Calculated effective electron mass and minimum direct gap for crystals of space group Cm that contain oxygen

Below are effective electron mass and minimum direct gap of 10 crystals of space group Cm that contain oxygen. All values come from PBE calculations run in CP2K 2026.2. These calculations use structures previously relaxed with PBEsol.

| crystal | electron mass (mₑ) | minimum direct gap (eV) |
|---|---|---|
| In2GeSnO7 | 0.23 | 1.7 |
| Mg3CdO4 | 0.29 | 2.0 |
| ZrSnPb2O6 | 0.33 | 2.4 |
| YAl2InO6 | 0.36 | 3.2 |
| ScAl2InO6 | 0.39 | 3.5 |
| Sc3InO6 | 0.70 | 3.7 |
| HfTi2Pb3O9 | 0.88 | 2.4 |
| TaBi2SbO8 | 1.00 | 2.9 |
| SrHfTa2O8 | 1.05 | 3.6 |
| Sc2AlGaO6 | 1.27 | 4.0 |

The effective electron mass spans 0.23 mₑ (In2GeSnO7) to 1.27 mₑ (Sc2AlGaO6). The effective electron mass and the minimum direct gap tend to rise together, with some exceptions. Not every pair follows this. For HfTi2Pb3O9 the effective electron mass is 0.88 mₑ, for YAl2InO6 it is 0.36 mₑ, yet the minimum direct gap of HfTi2Pb3O9, at 2.4 eV, is smaller than the 3.2 eV of YAl2InO6. The mean effective electron mass is 0.42 mₑ among the 4 crystals that contain indium and 0.80 mₑ among the rest.